**Films that contain carbon, calculated ionisation energy, minimum direct gap and surface energy**

The following values of ionisation energy, minimum direct gap and surface energy were calculated for 9 films that contain carbon with PBE, using VASP.

| crystal | crystal structure | film | ionisation energy (eV) | minimum direct gap (eV) | surface energy (J/m²) |
|---|---|---|---|---|---|
| Cs2PdC2(11-20) | P-3m1 | 5.8 Å | 1.512 | 1.154 | 0.138 |
| Si3Pb2C5(100) | C2 | 11.2 Å | 3.994 | 1.002 | 1.279 |
| Si2Ge5C3(11-20) | R3m | 6.9 Å | 4.542 | 0.265 | 0.597 |
| LiBC(11-20) | P6_3/mmc | 8.2 Å | 4.583 | 1.238 | 2.731 |
| HgSnCO(11-20) | R3m | 10.9 Å | 5.325 | 0.394 | 0.964 |
| Si5PbC6(10-10) | P31m | 14.4 Å | 5.874 | 1.909 | 2.292 |
| MgCO3(110) | Pnma | 9.4 Å | 6.546 | 3.819 | 0.592 |
| PbCO3(010) | Pnma | 10.5 Å | 6.738 | 3.437 | 0.314 |
| CO2(100) | P4_12_12 | 10.2 Å | 9.375 | 5.183 | -0.668 |

The minimum direct gap ranges from 0.265 eV for Si2Ge5C3(11-20) to 5.183 eV for CO2(100). Where the minimum direct gap is larger, the ionisation energy is usually higher as well. The tendency does not hold for Cs2PdC2(11-20) and Si2Ge5C3(11-20). Although Cs2PdC2(11-20) has the larger minimum direct gap, 1.154 eV compared with 0.265 eV, its ionisation energy of 1.512 eV is lower than the 4.542 eV of Si2Ge5C3(11-20). The 4 crystals that contain oxygen have a mean minimum direct gap of 3.208 eV, the others one of 1.114 eV.